In this section I turn to 6 crystals of space group P3m1. Their minimum direct gap and formation energy, as listed below, come from calculations with RPBE that I carried out in GPAW. Unlike the other columns, the mean atomic mass requires no calculation of the kind described here, since it is fixed by the formula.

```
crystal   minimum direct gap (eV)  formation energy (eV/atom)  mean atomic mass (u)
GaAlN2                        2.5                     -0.7130                    31
HfSiC2                        1.0                     -0.1006                    58
InAlN2                        0.8                     -0.3577                    42
MgSnTeSe                      0.7                     -0.5900                    87
Si5Sn                         0.4                      0.1091                    43
Cd2TeSe                       0.3                     -0.5535                   108
```

On the whole, crystals with a higher mean atomic mass have a smaller minimum direct gap, although there are exceptions. Consider HfSiC2 and InAlN2. The mean atomic mass is 58 u for HfSiC2 and 42 u for InAlN2, so HfSiC2 has the higher mean atomic mass. Its minimum direct gap, however, is larger: 1.0 eV, as against 0.8 eV. The minimum direct gap ranges from 0.3 eV for Cd2TeSe to 2.5 eV for GaAlN2.